**Summary of maximum atomic spin moment and degree of spin polarisation near the Fermi level for crystals of space group R-3m**

Below are the maximum atomic spin moment and degree of spin polarisation near the Fermi level of 6 crystals of space group R-3m, as calculated using PBEsol in the unnamed plane-wave code. All structures were first relaxed at the PBE level.

```
crystal  max. spin moment of an atom (μB)  degree of spin polarisation (%)
Ni2Cu5                              0.216                               17
Co3Ir                               1.814                               37
Ni3Ir                               0.703                               42
Fe4Co3                              2.549                               56
Fe4Ni3                              2.566                               57
Fe4Pd3                              2.854                               69
```

At the top of the range for maximum atomic spin moment is Fe4Pd3, with 2.854 μB. At the bottom is Ni2Cu5, with 0.216 μB. On the whole, crystals with a larger maximum atomic spin moment also have a higher degree of spin polarisation near the Fermi level. Compare Co3Ir with Ni3Ir: maximum atomic spin moment 1.814 μB against 0.703 μB, degree of spin polarisation near the Fermi level 37 % against 42 %. Here the larger maximum atomic spin moment comes with a lower degree of spin polarisation near the Fermi level, contrary to the tendency. For the 3 entries that contain iron, the mean maximum atomic spin moment is 2.656 μB. The remaining entries have a mean of 0.911 μB.